### Calculated surface energy, work function and density of states near the Fermi level for films with (10-10) faces that contain strontium

The table below lists the surface energy, work function and density of states near the Fermi level of 6 films with (10-10) faces that contain strontium. All values were calculated with PBEsol in VASP 6.6.1.

| crystal | crystal structure | film | surface energy (J/m²) | work function (eV) | DOS within 0.2 eV of the Fermi level (states/eV per atom) |
|---|---|---|---|---|---|
| Sr5Mg(10-10) | R32 | 6.0 Å | 0.377 | 2.563 | 1.2 |
| Sr(10-10) | hcp | 3.6 Å | 0.430 | 2.650 | 1.6 |
| SrMg2(10-10) | P6_3/mmc | 5.6 Å | 0.589 | 2.769 | 0.9 |
| SrCaMg4(10-10) | P6_3mc | 5.5 Å | 0.631 | 2.872 | 0.8 |
| Ba2SrPt3Sb3(10-10) | R32 | 6.8 Å | 0.772 | 3.194 | 0.4 |
| SrIn2(10-10) | P6_3/mmc | 8.7 Å | 1.064 | 4.264 | 0.9 |

Of the crystals listed, SrIn2(10-10) has the highest surface energy, at 1.064 J/m², and Sr5Mg(10-10) has the lowest surface energy, at 0.377 J/m². The ordering by the surface energy and the ordering by the work function agree completely in this table. Of the crystals listed, 3 contain magnesium. Their mean surface energy is 0.532 J/m², while that of the others is 0.755 J/m².